This brief covers 8 crystals of four elements. The net spin moment per atom, degree of spin polarisation near the Fermi level and density of states near the Fermi level in the table come from my r2SCAN+rVV10 calculations in the unnamed plane-wave code. The column for mean atomic mass is derived from each formula, not computed.

```
crystal      structure  net moment per atom (μB)  degree of spin polarisation (%)  mean atomic mass (u)  DOS within 0.2 eV of the Fermi level (states/eV per atom)
SrLaFe2O5       P4/mmm                     0.958                             63.2                 46.47                                                       0.24
Mn3Zn2Cr3C2      P-4m2                     1.716                             23.5                 47.56                                                       0.48
Ba2TaRuO6        Fm-3m                     0.100                             99.8                 65.27                                                       0.33
SrYFe2O5        P4/mmm                     0.940                             61.9                 40.91                                                       0.24
TiSi3SnC3         P3m1                     0.018                             15.8                 35.86                                                       0.21
Nb4CrCN4           R3m                     0.248                              6.7                 49.17                                                       0.36
Mn2Fe2Ni5Pt       P4mm                     1.753                             60.9                 71.01                                                       0.74
Mn3Zn2Cr3C2       P4mm                     1.721                              8.6                 47.56                                                       0.34
```

The net spin moment per atom is largest for Mn2Fe2Ni5Pt and smallest for TiSi3SnC3, at 1.753 μB and 0.018 μB respectively. The density of states near the Fermi level and the net spin moment per atom tend to rise together in this table. I note an exception in Nb4CrCN4 and SrLaFe2O5. The density of states near the Fermi level is 0.36 states/eV per atom for Nb4CrCN4 and 0.24 states/eV per atom for SrLaFe2O5, and the net spin moment per atom is 0.248 μB and 0.958 μB, so the net spin moment per atom of Nb4CrCN4 is smaller.